Table of elastic constant C11 and shear modulus for crystals that contain titanium

The elastic constant C11 and shear modulus of 11 crystals that contain titanium were calculated with GFN1-xTB. The program was tblite. The results are in the table.

<table>
<tr><th>crystal</th><th>C11 (GPa)</th><th>shear modulus (GPa)</th></tr>
<tr><td>Ti4C3N (Pm-3m)</td><td>450.5</td><td>136.7</td></tr>
<tr><td>Ti4VC5 (R-3m)</td><td>449.9</td><td>132.2</td></tr>
<tr><td>HfTi6C7 (R-3m)</td><td>438.0</td><td>138.4</td></tr>
<tr><td>ZrTi4N5 (R-3m)</td><td>407.7</td><td>119.9</td></tr>
<tr><td>Ti4CN3 (Pm-3m)</td><td>400.8</td><td>116.5</td></tr>
<tr><td>Ti3V2CN4 (R-3m)</td><td>397.9</td><td>113.0</td></tr>
<tr><td>TiSi4C5 (R3m)</td><td>367.4</td><td>97.9</td></tr>
<tr><td>Ti2C (Fd-3m)</td><td>305.1</td><td>80.1</td></tr>
<tr><td>TiRh7 (Fm-3m)</td><td>288.9</td><td>104.1</td></tr>
<tr><td>TiGa3N4 (Pm-3m)</td><td>225.3</td><td>76.0</td></tr>
<tr><td>TiS2 (Fd-3m)</td><td>47.1</td><td>18.6</td></tr>
</table>

Ti4C3N has the highest elastic constant C11 in the table, 450.5 GPa. The lowest elastic constant C11 belongs to TiS2, with 47.1 GPa. As a rule, the elastic constant C11 is higher in the crystals whose shear modulus is higher. The rule is not strict. Compare HfTi6C7 and Ti4C3N. The shear modulus is higher for HfTi6C7, 138.4 GPa against 136.7 GPa. Still, the elastic constant C11 of HfTi6C7 is lower, 438.0 GPa against 450.5 GPa.